# Net spin moment per atom and lattice parameter a in a set of crystals of space group P-6m2 that contain tellurium

Here are net spin moment per atom and lattice parameter a for 9 crystals of space group P-6m2 that contain tellurium. Every value was calculated with PBE+D3(BJ), using GPAW.

```json
[
  {"crystal": "VSbTe4", "net moment per atom (μB)": 0.15, "a (Å)": 3.612},
  {"crystal": "ReMoTe4", "net moment per atom (μB)": 0.08, "a (Å)": 3.523},
  {"crystal": "ScVTe4", "net moment per atom (μB)": 0.16, "a (Å)": 3.599},
  {"crystal": "VBiTe4", "net moment per atom (μB)": 0.14, "a (Å)": 3.611},
  {"crystal": "ReTeSe", "net moment per atom (μB)": 0.10, "a (Å)": 3.386},
  {"crystal": "TiMoTe2S2", "net moment per atom (μB)": 0.04, "a (Å)": 3.399},
  {"crystal": "VInTe4", "net moment per atom (μB)": 0.24, "a (Å)": 3.824},
  {"crystal": "VAlTe4", "net moment per atom (μB)": 0.15, "a (Å)": 3.646},
  {"crystal": "ReWTe2Se2", "net moment per atom (μB)": 0.04, "a (Å)": 3.443}
]
```

Crystals with a larger net spin moment per atom mostly have a larger lattice parameter a as well, though not in every case. Not every crystal follows the trend. For ReTeSe the net spin moment per atom is 0.10 μB, larger than the 0.04 μB of ReWTe2Se2, and still its lattice parameter a (3.386 Å) is smaller than that of ReWTe2Se2 (3.443 Å).